### Sheets that contain selenium: effective electron mass and effective hole mass

The table lists the effective electron mass and effective hole mass of 8 sheets that contain selenium, as calculated with rev-vdW-DF2 in CP2K 2026.2. The geometries were taken from an earlier relaxation with PBE+D3(BJ).

| crystal | form | electron mass (mₑ) | hole mass (mₑ) |
|---|---|---|---|
| W2MoSe3S3 | 2 layers | 0.8 | 1.1 |
| WSeS | 3 layers | 0.6 | 1.0 |
| ZnSnSe2 | 2 layers | 0.4 | 1.0 |
| MoSe2 | 3 layers | 0.7 | 0.9 |
| WMoTeSe3 | single layer | 0.5 | 0.6 |
| ZrSeS | 2 layers | 0.4 | 0.2 |
| HfSe2 | 4 layers | 0.3 | 0.2 |
| Zr3HfSe8 | single layer | 0.3 | 0.2 |

Crystals that contain molybdenum, 3 in number, average 0.7 mₑ in effective electron mass, while the remaining crystals average 0.4 mₑ. A general tendency is observed for the effective hole mass and the effective electron mass to rise together. The tendency is not followed by ZnSnSe2 and MoSe2. Although the effective hole mass of ZnSnSe2 is larger (1.0 mₑ against 0.9 mₑ), its effective electron mass is smaller than that of MoSe2 (0.4 mₑ against 0.7 mₑ).